For 11 crystals of the WC type, the following table gives the shear modulus, lattice parameter c and bulk modulus as calculated with SevenNet-l3i5 in SevenNet.

| crystal | shear modulus (GPa) | c (Å) | bulk modulus (GPa) |
|---|---|---|---|
| LiPd | 26.59 | 4.1776 | 77 |
| ZrHf | 23.35 | 5.1173 | 98 |
| CoAg | 44.28 | 4.5818 | 136 |
| CoRh | 73.89 | 4.1277 | 184 |
| NbP | 125.36 | 3.3778 | 186 |
| AuPt | 43.95 | 4.8212 | 195 |
| CuRh | 61.00 | 4.2494 | 198 |
| CoCu | 67.52 | 4.2148 | 199 |
| CoPt | 66.45 | 4.3084 | 230 |
| TiN | 153.28 | 2.7430 | 262 |
| MoN | 105.53 | 2.8545 | 355 |

The table shows a general tendency for the lattice parameter c to decrease as the shear modulus increases, although not in every case. Compared with LiPd, CoPt has a higher shear modulus, 66.45 GPa against 26.59 GPa, but a lattice parameter c that is larger, 4.3084 Å against 4.1776 Å. The lattice parameter c ranges from 2.7430 Å for TiN to 5.1173 Å for ZrHf.